Computed densities of states near the Fermi level of crystals of two elements

What you see in the table are the densities of states near the Fermi level of 20 crystals of two elements, calculated with revPBE using GPAW 26.7.0. Before any of this, the structures had already been relaxed with PBEsol. The column with the mean atomic mass needs no calculation at all. You can read it off the formula.

| crystal | mean atomic mass (u) | DOS within 0.2 eV of the Fermi level (states/eV per atom) |
|---|---|---|
| Mg3Sc (Cu3Au type) | 29 | 0.887 |
| Si2Sn (antifluorite) | 58 | 0.573 |
| IrRu (Cmmm) | 147 | 1.478 |
| AgAu (Pmmn) | 152 | 0.292 |
| TaC (P6_3mc) | 96 | 0.354 |
| TiO (rock salt) | 32 | 0.603 |
| Zr2N (rutile) | 65 | 0.504 |
| Ru3Si (Fm-3m) | 83 | 1.283 |
| PtSi (Pnma) | 112 | 0.221 |
| Pt2Ge (P6_3/mmc) | 154 | 0.526 |
| Cu2F3 (R-3c) | 37 | 0.839 |
| MnPt (P4/mmm) | 125 | 0.523 |
| ZnPd (P4/mmm) | 86 | 0.212 |
| Co2Si (P6_3/mmc) | 49 | 0.853 |
| W2N (rutile) | 127 | 0.613 |
| Al4Pt (I4/m) | 61 | 0.378 |
| FeSi (rock salt) | 42 | 1.382 |
| Zr3Au (Pm-3n) | 118 | 1.040 |
| InTe (zinc blende) | 121 | 0.818 |
| MnO2 (P4_2/mnm) | 29 | 0.166 |

Knowing the density of states near the Fermi level of a crystal here doesn't let you guess its mean atomic mass. There is no clear pattern between them. Of all the crystals here, IrRu has the highest density of states near the Fermi level, at 1.478 states/eV per atom, and MnO2 has the lowest, at 0.166 states/eV per atom.